Collected here are the volume per atom and density of 14 crystals of three elements, as obtained from PBE calculations in the unnamed code. As for the mean atomic mass, it follows from the formula rather than from the calculations.

| crystal | structure | volume per atom (Å³) | mean atomic mass (u) | density (g/cm³) |
|---|---|---|---|---|
| Na2BrF | R-3m | 19.81 | 36 | 3.036 |
| ScAl3N4 | Pmn2_1 | 11.51 | 23 | 3.280 |
| SrHfO | P4/mmm | 20.64 | 94 | 7.566 |
| Al3BAs4 | P-4m2 | 20.98 | 49 | 3.873 |
| LiSnF3 | R3m | 14.65 | 37 | 4.141 |
| Mg3CdSe4 | R-3m | 21.61 | 63 | 4.813 |
| RbWF3 | cubic perovskite | 18.27 | 65 | 5.931 |
| AlGa2Sb3 | R-3m | 26.21 | 89 | 5.614 |
| GeSbTe3 | P4/mmm | 38.34 | 115 | 5.000 |
| La4ZrO | F-43m | 37.69 | 110 | 4.867 |
| ScSi4O | P4/mmm | 19.37 | 29 | 2.476 |
| WSiB3 | P6/mmm | 12.32 | 49 | 6.587 |
| ZrNb2N3 | R-3m | 11.16 | 53 | 7.911 |
| RbAl2O3 | P6/mmm | 12.28 | 31 | 4.223 |

On the whole, a higher mean atomic mass goes with a higher density in this table. Against this trend, GeSbTe3 has a higher mean atomic mass than ZrNb2N3 (115 u and 53 u), but a density that is lower, 5.000 g/cm³ as opposed to 7.911 g/cm³. In the comparison of GeSbTe3 and ZrNb2N3, the heavier atoms belong to GeSbTe3, yet the lower density does too. Its atoms take up more room (38.34 Å³ against 11.16 Å³), and that accounts for the difference.